### Calculated defect formation energy, outward shift of the neighbours and density of states near the Fermi level of copper vacancies

For 19 copper vacancies, we calculated the defect formation energy, outward shift of the neighbours and density of states near the Fermi level with r2SCAN, using the unnamed code, and gathered the results in the table.

| crystal | crystal structure | defect | defect formation energy (eV) | mean outward shift of neighbours (Å) | DOS within 0.4 eV of the Fermi level (states/eV per atom) |
|---|---|---|---|---|---|
| Al2Cu | antifluorite | Cu vacancy, cell of 47 atoms | 1.69 | 0.0 | 0.289 |
| Al3Cu | C2/m | Cu vacancy, cell of 47 atoms | 0.93 | 0.0 | 0.332 |
| Al4CuIr | I422 | Cu vacancy, cell of 23 atoms | 1.09 | 0.0 | 0.382 |
| In3Cu8Sn | R3m | Cu vacancy (site 1 of 4), cell of 35 atoms | 0.78 | 0.0 | 0.233 |
| Ti2Al2Cu2PtIr | P-4m2 | Cu vacancy (site 1 of 2), cell of 31 atoms | 0.18 | -0.1 | 0.546 |
| LaCuAuGe2 | I-4m2 | Cu vacancy, cell of 24 atoms | 0.50 | 0.0 | 0.311 |
| CuPd2Sn | P4/mmm | Cu vacancy, cell of 31 atoms | 0.31 | 0.0 | 0.362 |
| GaCu6Sn | P-6m2 | Cu vacancy (site 2 of 2), cell of 23 atoms | 0.54 | 0.0 | 0.309 |
| Cu5AgSn2 | Pmm2 | Cu vacancy (site 3 of 3), cell of 31 atoms | 0.09 | 0.0 | 0.271 |
| YCu | CsCl type | Cu vacancy, cell of 31 atoms | 0.55 | 0.0 | 0.659 |
| Al2CuIr | Cmme | Cu vacancy, cell of 31 atoms | 0.72 | 0.0 | 0.077 |
| CuRh2Se4 | spinel | Cu vacancy, cell of 27 atoms | 0.94 | 0.0 | 0.514 |
| AlCu6Sn | Pmm2 | Cu vacancy (site 2 of 4), cell of 31 atoms | 0.70 | 0.0 | 0.294 |
| LuCu5 | F-43m | Cu vacancy (6-fold site), cell of 23 atoms | 1.07 | 0.0 | 0.457 |
| ZnNiCu2 | P4/mmm | Cu vacancy, cell of 31 atoms | 1.20 | 0.0 | 0.300 |
| Cu3Sn | P6_3/mmc | Cu vacancy, cell of 23 atoms | 0.44 | 0.0 | 0.274 |
| Ni2Cu7 | P-31m | Cu vacancy (next to 10 Cu and 2 Ni), cell of 26 atoms | 1.26 | 0.0 | 0.575 |
| Cu6SnO8 | Fm-3m | Cu vacancy, cell of 29 atoms | 1.61 | 0.2 | 0.420 |
| AlCuAg | Imm2 | Cu vacancy, cell of 26 atoms | 0.36 | 0.0 | 0.230 |

The Cu vacancy in YCu has the highest density of states near the Fermi level in the table, at 0.659 states/eV per atom, and the Cu vacancy in Al2CuIr the lowest, at 0.077 states/eV per atom. There is no clear trend linking defect formation energy and density of states near the Fermi level among these crystals.

Defect energies here describe neutral defects, where atoms are exchanged with the pure elements.